Listed here are 11 crystals of two elements together with their effective electron mass and density, which were computed with rSCAN using VASP.

```json
[
  {"crystal": "HfO2 (Pnma)", "electron mass (mₑ)": 0.9, "density (g/cm³)": 11.96},
  {"crystal": "HfO2 (rutile)", "electron mass (mₑ)": 0.8, "density (g/cm³)": 9.44},
  {"crystal": "RuAs2 (Pnnm)", "electron mass (mₑ)": 0.7, "density (g/cm³)": 8.24},
  {"crystal": "CdTe2 (Pa-3)", "electron mass (mₑ)": 0.3, "density (g/cm³)": 6.45},
  {"crystal": "GeO2 (P4_2/mnm)", "electron mass (mₑ)": 0.3, "density (g/cm³)": 6.17},
  {"crystal": "BeSe (zinc blende)", "electron mass (mₑ)": 0.3, "density (g/cm³)": 4.26},
  {"crystal": "CaSe (rock salt)", "electron mass (mₑ)": 0.4, "density (g/cm³)": 3.78},
  {"crystal": "P3N5 (Imm2)", "electron mass (mₑ)": 0.8, "density (g/cm³)": 3.65},
  {"crystal": "BaCl2 (fluorite)", "electron mass (mₑ)": 1.0, "density (g/cm³)": 3.52},
  {"crystal": "GeO2 (R32)", "electron mass (mₑ)": 0.5, "density (g/cm³)": 3.07},
  {"crystal": "AlP (zinc blende)", "electron mass (mₑ)": 0.3, "density (g/cm³)": 2.36}
]
```

No consistent pattern links the density to the effective electron mass among the crystals listed.